Let's look at 9 crystals of space group Imm2. We use GPAW with r2SCAN to calculate their formation energy, minimum optical phonon frequency and lattice parameter a, and the table sums them up.

| crystal | formation energy (eV/atom) | min. optical phonon at Γ (cm⁻¹) | a (Å) |
|---|---|---|---|
| GaIn2Sb3 | -0.2437 | 38.58 | 4.52 |
| AlIn2Sb3 | -0.2601 | 50.03 | 4.54 |
| GaIn2As3 | -0.4096 | 55.42 | 4.20 |
| AlIn2As3 | -0.4718 | 59.00 | 4.21 |
| Si2Ge3Sn | 0.0492 | 72.81 | 4.05 |
| AlGa2As3 | -0.5137 | 82.67 | 4.02 |
| SiGe5 | 0.0089 | 85.45 | 3.99 |
| SiGe2 | 0.0154 | 93.34 | 3.96 |
| TaNbAs2 | -0.7240 | 131.89 | 3.44 |

- If we compare any two crystals, the one with the larger lattice parameter a most often has the lower minimum optical phonon frequency.
- Not every pair follows it. AlIn2Sb3 has a lattice parameter a of 4.54 Å and GaIn2Sb3 one of 4.52 Å, but the minimum optical phonon frequency of AlIn2Sb3 is 50.03 cm⁻¹, which is higher than the 38.58 cm⁻¹ of GaIn2Sb3.
- Among these crystals, 4 contain indium. Their minimum optical phonon frequency averages 50.76 cm⁻¹, compared with 93.23 cm⁻¹ for the others.
- If we scan the minimum optical phonon frequency column, TaNbAs2 comes out on top and GaIn2Sb3 ends up at the bottom.